# The density and volume per atom of elemental crystals

This section records the density and volume per atom calculated for 13 elemental crystals. All values came from optB88-vdW calculations carried out in VASP.

```
crystal,density (g/cm³),volume per atom (Å³)
Cd (bcc),7.99,23.37
As (Pm-3m),6.01,20.71
Be (P4/mmm),1.32,11.31
Si (P6/mmm),3.01,15.51
Te (P3_121),6.11,34.68
Ca (bcc),1.65,40.24
Sn (diamond),5.40,36.52
W (bcc),18.90,16.15
In (bcc),6.84,27.86
C (P6_3/mmc),3.49,5.72
Ge (P6_3/mmc),5.08,23.73
Sn (bcc),7.05,27.95
C (Pm-3m),3.13,6.38
```

The highest density in the table was that of W (18.90 g/cm³), and the lowest was that of Be (1.32 g/cm³). Across these crystals, the density varied without any evident pattern with respect to the volume per atom. The density was obtained as the mean atomic mass divided by the volume per atom. With the mass in u and the volume in Å³, multiplying by 1.6605 gave the density in g/cm³.